Calculated density of states near the Fermi level and density for crystals that contain ruthenium

Using the unnamed code with PBEsol, we calculated the density of states near the Fermi level and density of 12 crystals that contain ruthenium. The table summarises these values. The mean atomic mass is simply worked out from the formula, so it is not a result of the calculations.

| crystal | DOS within 0.2 eV of the Fermi level (states/eV per atom) | mean atomic mass (u) | density (g/cm³) |
|---|---|---|---|
| Pt3Ru (P4/mmm) | 1.30 | 172 | 19.5 |
| Ta3GaRu2 (P4/mmm) | 0.66 | 136 | 14.2 |
| Ru8W (I4/mmm) | 1.10 | 110 | 13.4 |
| NbRu (CsCl type) | 1.50 | 97 | 10.4 |
| AlGaCu2Rh2Ru2 (P4mm) | 1.26 | 79 | 10.2 |
| MnAlRu2 (Heusler) | 0.29 | 71 | 9.2 |
| AlCuRu (I4mm) | 0.98 | 64 | 8.3 |
| RuSi (WC type) | 0.57 | 65 | 8.2 |
| TiAl6Ru3 (Amm2) | 0.42 | 51 | 6.1 |
| RuMoSi4 (P4/mmm) | 0.31 | 52 | 5.8 |
| Ni2RuSi6 (Immm) | 0.24 | 43 | 5.3 |
| Mg3RuC4 (Immm) | 0.38 | 28 | 4.2 |

The highest density in the table belongs to Pt3Ru (19.5 g/cm³). The lowest density belongs to Mg3RuC4 (4.2 g/cm³). Crystals with a higher density mostly have a higher mean atomic mass as well, although this is a tendency rather than a strict rule.

An exception appears with AlCuRu and RuSi. The mean atomic mass of AlCuRu is lower (64 u, against 65 u for RuSi), even though AlCuRu has the higher density (8.3 g/cm³, against 8.2 g/cm³). If we separate out the 3 crystals that contain silicon, their density averages 6.4 g/cm³. For the rest, the average is 10.6 g/cm³.